### Mean nearest-neighbour distance and lattice parameter c for crystals of space group P2/c, as calculated

Calculations with r2SCAN in GPAW give the mean nearest-neighbour distance and lattice parameter c for the 7 crystals of space group P2/c in the table below.

\begin{tabular}{lrr}
\hline
crystal & mean nearest-neighbour distance (Å) & c (Å) \\
\hline
ScNbO4 & 1.93 & 5.0799 \\
ZnWS4 & 2.28 & 5.7469 \\
TiVSi4 & 2.48 & 5.8356 \\
TiMoSi4 & 2.50 & 5.9436 \\
TiMoGe4 & 2.59 & 6.1646 \\
TiAl4Mo & 2.71 & 6.9186 \\
SrCaSi4 & 2.59 & 7.4911 \\
\hline
\end{tabular}

- Crystals with a larger lattice parameter c mostly have a larger mean nearest-neighbour distance as well.
- One exception: SrCaSi4 has a larger lattice parameter c than TiAl4Mo (7.4911 Å against 6.9186 Å), while its mean nearest-neighbour distance is smaller (2.59 Å against 2.71 Å).
- Of all the crystals in the table, TiAl4Mo has the largest mean nearest-neighbour distance, 2.71 Å, and ScNbO4 the smallest, 1.93 Å.